### Calculated band gap and formation energy for crystals that contain silicon

Below are 16 crystals that contain silicon. Their band gap and formation energy come from calculations with vdW-DF-C09, run in SIESTA 5.4.2. The mean atomic mass is not a calculated result. It follows directly from the formula of each crystal.

| crystal | structure | band gap (eV) | mean atomic mass (u) | formation energy (eV/atom) |
|---|---|---|---|---|
| TiSi4C5 | I-4m2 | 0.9 | 22.03 | -0.1668 |
| Si3N4 | I-43d | 3.9 | 20.04 | -1.3533 |
| Si3N4 | Fd-3m | 3.3 | 20.04 | -1.3904 |
| Mg2Si | antifluorite | 0.3 | 25.56 | -0.1603 |
| MgSiN2 | P3m1 | 1.4 | 20.10 | -1.1300 |
| SiGe5N8 | Pm | 2.2 | 35.95 | -0.4433 |
| BaNa2SiTe4 | I-42m | 1.0 | 90.22 | -0.8907 |
| MgSc2SiO6 | P-6m2 | 1.9 | 23.83 | -3.2152 |
| SiSn | Cm | 0.0 | 73.40 | 0.1298 |
| CdMoSiO6 | P312 | 1.7 | 36.94 | -2.2520 |
| SiSn4Pb3 | Cm | 0.0 | 140.57 | 0.2394 |
| SiGe4SnN8 | R3m | 1.3 | 39.24 | -0.2992 |
| PdSi2 | fluorite | 0.0 | 54.20 | -0.1830 |
| SiC | wurtzite | 2.2 | 20.05 | -0.2523 |
| SiC | R3m | 1.7 | 20.05 | -0.2578 |
| Ti4Si3Ge | R3 | 0.0 | 43.54 | -0.5599 |

Most crystals with a larger band gap have a lower mean atomic mass. This is a tendency, not a strict rule. The tendency does not hold everywhere. Take SiGe5N8 and MgSiN2. The band gap of SiGe5N8 is 2.2 eV and that of MgSiN2 is 1.4 eV, so SiGe5N8 has the larger band gap. Even so, the mean atomic mass of SiGe5N8 is higher than that of MgSiN2, 35.95 u compared with 20.10 u. Likewise, compare CdMoSiO6 with TiSi4C5. The band gap is larger for CdMoSiO6, at 1.7 eV rather than 0.9 eV. The mean atomic mass does not follow this order. It is higher for CdMoSiO6, 36.94 u against 22.03 u.